The 9 germanium-doped crystals that contain silicon in the following table are characterised by their distance to the site's neighbours, change in volume per atom and substitution energy, each value being the result of a calculation with PET-OMAD-S in UPET.

| crystal | crystal structure | defect | mean distance to neighbours (Å) | change in volume (%) | substitution energy (eV) |
|---|---|---|---|---|---|
| SiSn | P3m1 | Ge-doped, cell of 24 atoms | 2.513 | 0.6 | -0.1 |
| Si | Ia-3 | Ge-doped, cell of 64 atoms | 2.411 | 0.2 | 0.2 |
| ZrHfCu2Si4 | P4mm | Ge-doped, cell of 32 atoms | 2.462 | 0.4 | 0.2 |
| PdPtSi2 | P2_1/m | Ge-doped, −3% biaxial strain in the (010) plane, cell of 32 atoms | 2.626 | 0.4 | 0.4 |
| TiSi | Pnma | Ge-doped, cell of 32 atoms | 2.588 | 0.4 | 0.4 |
| TaSiAs | P4/nmm | Ge-doped, cell of 24 atoms | 2.585 | 0.6 | 0.5 |
| NiPdSi | P-62m | Ge-doped, cell of 27 atoms | 2.399 | 0.8 | 0.9 |
| MgCu2SiS4 | Pmn2_1 | Ge-doped, cell of 32 atoms | 2.243 | 0.9 | 0.9 |
| NbReSi | P-62m | Ge-doped, cell of 27 atoms | 2.532 | 1.1 | 1.2 |

The substitution energies range from -0.1 eV for Ge-doped SiSn up to 1.2 eV for Ge-doped NbReSi. A tendency can be seen between the two properties, in that a larger change in volume per atom usually comes with a higher substitution energy. Compare Ge-doped SiSn and Ge-doped PdPtSi2. Although the change in volume per atom of Ge-doped SiSn is larger (0.6 % against 0.4 %), its substitution energy (-0.1 eV) is lower than the 0.4 eV of Ge-doped PdPtSi2. Only neutral defects are treated, and each energy is for atoms exchanged with the pure elements.